# Crystals that contain barium: formation energy and mean nearest-neighbour distance

Below are 13 crystals that contain barium. Their formation energy and mean nearest-neighbour distance were calculated using AM05 as implemented in SIESTA.

| crystal | structure | formation energy (eV/atom) | mean nearest-neighbour distance (Å) |
|---|---|---|---|
| BaSrZrTiO6 | Pm | -3.3325 | 2.1511 |
| Ba3Pb2O7 | I4/mmm | -1.8946 | 2.3118 |
| BaSr2Ti3O9 | P4/mmm | -3.3729 | 2.1148 |
| Ba3N | P6_3/mcm | -0.4556 | 2.6821 |
| Ba8Bi4NF | C2/m | -1.3451 | 3.0370 |
| BaSbBr | Fdd2 | -1.1010 | 3.1170 |
| BaSrTi2O6 | Amm2 | -3.2924 | 2.0800 |
| Ba3C | P6_3/mcm | 0.3202 | 2.7481 |
| BaCd2Sb2 | P-3m1 | -0.5402 | 3.0151 |
| Ba2NiMoO6 | Fm-3m | -2.2956 | 2.1277 |
| BaCa3S4 | Pm-3m | -2.1138 | 2.9495 |
| Ba2N | R-3m | -0.6315 | 2.7170 |
| Ba2ScTaO6 | P4/mmm | -3.3561 | 2.1642 |

On the whole, the formation energy is higher where the mean nearest-neighbour distance is larger. One exception is Ba8Bi4NF, whose mean nearest-neighbour distance of 3.0370 Å is larger than the 2.6821 Å of Ba3N, whilst its formation energy, -1.3451 eV/atom, is lower than -0.4556 eV/atom.